This table brings together 7 films that contain zinc and reports their ionisation energy and minimum direct gap, which we compute with r2SCAN+rVV10 in VASP 6.6.1. We take the geometries from an earlier relaxation with PBE.

```
crystal           crystal structure    film  ionisation energy (eV)  minimum direct gap (eV)
CaZn2As2(10-11)               P-3m1  12.9 Å                     4.9                     1.05
ZnSnAs2(11-20)                 P3m1   8.4 Å                     5.2                     0.71
Zn4TeSe2S(11-20)               P3m1   8.2 Å                     5.8                     2.31
MgZnTe2(11-20)                 P3m1   6.7 Å                     5.9                     2.69
MgZnO2(11-20)                  P3m1   9.9 Å                     6.0                     2.47
ZnAlInS4(11-20)                 R3m   9.9 Å                     6.0                     1.69
Zn4SeS3(010)                     Cm   3.9 Å                     6.3                     3.15
```

Of all entries, Zn4SeS3(010) shows the largest minimum direct gap (3.15 eV), while ZnSnAs2(11-20) shows the smallest (0.71 eV). As a rule, the crystals with the higher ionisation energy also show the larger minimum direct gap. Compare ZnAlInS4(11-20) with MgZnTe2(11-20): the ionisation energy of ZnAlInS4(11-20), 6.0 eV, exceeds that of MgZnTe2(11-20), 5.9 eV, yet the minimum direct gap of ZnAlInS4(11-20), 1.69 eV, is smaller than the 2.69 eV of MgZnTe2(11-20).